### Point defects in crystals that contain aluminium: outward shift of the neighbours, defect formation energy and maximum shift of a host atom

Here you will find 6 point defects in crystals that contain aluminium, each with its outward shift of the neighbours, defect formation energy and maximum shift of a host atom as calculated in SevenNet at the SevenNet-l3i5 level.

| crystal | crystal structure | defect | mean outward shift of neighbours (Å) | defect formation energy (eV) | max. shift of a host atom (Å) |
|---|---|---|---|---|---|
| TiAlGa | I4_1md | Ti vacancy (next to 6 Al, 4 Ga and 2 Ti), cell of 23 atoms | -0.03 | 1.790 | 0.091 |
| Al2CoRu | Heusler | Al-on-Co antisite, cell of 32 atoms | 0.11 | 0.736 | 0.106 |
| AlGa2AsP2 | P3m1 | As vacancy, cell of 23 atoms | -0.17 | 3.379 | 0.197 |
| AlRe2 | I4/mmm | Al-on-Re antisite, cell of 27 atoms | 0.01 | -0.394 | 0.233 |
| Al3GaSb4 | P-43m | Al vacancy, cell of 31 atoms | -0.24 | 1.183 | 0.240 |
| Al3Ga2Sb4As | R3m | Al vacancy (site 1 of 3), cell of 29 atoms | -0.28 | 1.331 | 0.285 |

Looking at the outward shift of the neighbours, the Al vacancy in Al3Ga2Sb4As is at the low end of the table with -0.28 Å and the Al-on-Co antisite in Al2CoRu at the high end with 0.11 Å. The maximum shift of a host atom mostly falls as the outward shift of the neighbours rises. The Al-on-Co antisite in Al2CoRu and the Ti vacancy in TiAlGa go against this: the Al-on-Co antisite in Al2CoRu has an outward shift of the neighbours of 0.11 Å and the Ti vacancy in TiAlGa one of -0.03 Å, but the maximum shift of a host atom is 0.106 Å for the Al-on-Co antisite in Al2CoRu and 0.091 Å for the Ti vacancy in TiAlGa, so that of the Al-on-Co antisite in Al2CoRu is larger.